Computed density and volume per atom for crystals of space group Cmc2_1

The table lists the density and volume per atom of 13 crystals of space group Cmc2_1, calculated with GFN1-xTB in tblite 0.8.0. Unlike the calculated columns, the mean atomic mass comes from the formula.

| crystal | density (g/cm³) | mean atomic mass (u) | volume per atom (Å³) |
|---|---|---|---|
| In3As2P | 5.283 | 88 | 27.5 |
| SiGe3Sn2 | 5.118 | 81 | 26.1 |
| In3AsP2 | 4.927 | 80 | 27.0 |
| Ga2InAs3 | 5.446 | 80 | 24.3 |
| Ga4SbAs3 | 5.141 | 78 | 25.3 |
| Al2GaAs3 | 4.303 | 58 | 22.4 |
| Ga2InP3 | 4.106 | 58 | 23.4 |
| Al2InP3 | 3.156 | 44 | 23.0 |
| AlGa2P3 | 3.247 | 43 | 22.1 |
| Si5Sn | 2.887 | 43 | 24.8 |
| Al3AsP2 | 2.815 | 36 | 21.4 |
| Al2GaP3 | 2.756 | 36 | 21.7 |
| B3AsP2 | 3.797 | 28 | 12.3 |

Of all entries, Ga2InAs3 has the highest density, at 5.446 g/cm³, and Al2GaP3 the lowest density, at 2.756 g/cm³. A higher density mostly goes with a higher mean atomic mass, though not in every case. Exceptions exist. One is B3AsP2, whose density of 3.797 g/cm³ is higher than the 2.887 g/cm³ of Si5Sn, while its mean atomic mass of 28 u is lower than the 43 u of Si5Sn. Density is mean atomic mass over volume per atom, so the heavier atoms of Si5Sn are more than offset by their larger volume per atom (24.8 Å³ against 12.3 Å³). For this reason Si5Sn is less dense than B3AsP2. The mean density is 3.255 g/cm³ among the 5 crystals that contain aluminium and 4.588 g/cm³ among the rest.